This entry collects 8 crystals of four elements. For each one, the Poisson's ratio, estimated Vickers hardness and volume per atom were calculated with PET-OMat-S, and the runs were done in UPET.

| crystal | Poisson's ratio | estimated Vickers hardness (GPa) | volume per atom (Å³) |
|---|---|---|---|
| Si3GeSnC3 (Pm) | 0.2189 | 14 | 14.2 |
| Al3GaSbAs3 (R3m) | 0.2469 | 5 | 25.2 |
| Al2GaSbAs2 (P3m1) | 0.2536 | 5 | 25.8 |
| Al2Ga2InN5 (R3m) | 0.2540 | 14 | 12.1 |
| Al4SbAsP2 (Amm2) | 0.2665 | 6 | 23.7 |
| Al2In4Sb3P3 (P3m1) | 0.2720 | 4 | 29.2 |
| AlIn7Sb2P6 (Pm) | 0.2768 | 4 | 28.0 |
| GaInAsN (Pmm2) | 0.3438 | 4 | 19.5 |

At 0.3438, GaInAsN tops the table in Poisson's ratio, while Si3GeSnC3 sits at the bottom with 0.2189. As a rough rule in this set, the higher the Poisson's ratio, the lower the estimated Vickers hardness, with some pairs breaking the pattern. Al2Ga2InN5 runs against this trend. Its Poisson's ratio is higher than that of Al3GaSbAs3 (0.2540 against 0.2469), yet its estimated Vickers hardness is higher (14 GPa against 5 GPa). With a Poisson's ratio of 0.2536, Al2GaSbAs2 is close to Al2Ga2InN5 at 0.2540. Their estimated Vickers hardnesses are not close, though, at 5 GPa and 14 GPa. For the 4 entries that contain indium, the Poisson's ratio averages 0.2867. For all other entries the average is 0.2465.